This table covers 11 crystals with the zinc-blende structure. Listed are transverse speed of sound, effective hole mass, longitudinal speed of sound and Poisson's ratio, calculated at the PBE level with CP2K.

| crystal | transverse speed of sound (km/s) | hole mass (mₑ) | longitudinal speed of sound (km/s) | Poisson's ratio |
|---|---|---|---|---|
| MgTe | 2.12 | 0.380 | 3.887 | 0.288 |
| CuCl | 1.60 | 0.759 | 3.929 | 0.401 |
| InP | 2.62 | 0.083 | 4.709 | 0.277 |
| SiSn | 2.94 | 0.064 | 4.890 | 0.217 |
| GaP | 3.56 | 0.190 | 6.030 | 0.232 |
| SiGe | 3.85 | 0.138 | 6.266 | 0.196 |
| BAs | 4.96 | 0.234 | 7.623 | 0.133 |
| AlP | 4.53 | 0.346 | 7.923 | 0.257 |
| BP | 7.46 | 0.284 | 11.352 | 0.120 |
| SiC | 7.78 | 0.501 | 12.147 | 0.152 |
| BN | 10.51 | 0.521 | 15.922 | 0.114 |

Values of effective hole mass range from 0.064 mₑ for SiSn to 0.759 mₑ for CuCl. The data show no consistent pattern between longitudinal speed of sound and effective hole mass. Effective hole mass shows no steady trend down the group: BP 0.284 mₑ, AlP 0.346 mₑ, GaP 0.190 mₑ, InP 0.083 mₑ.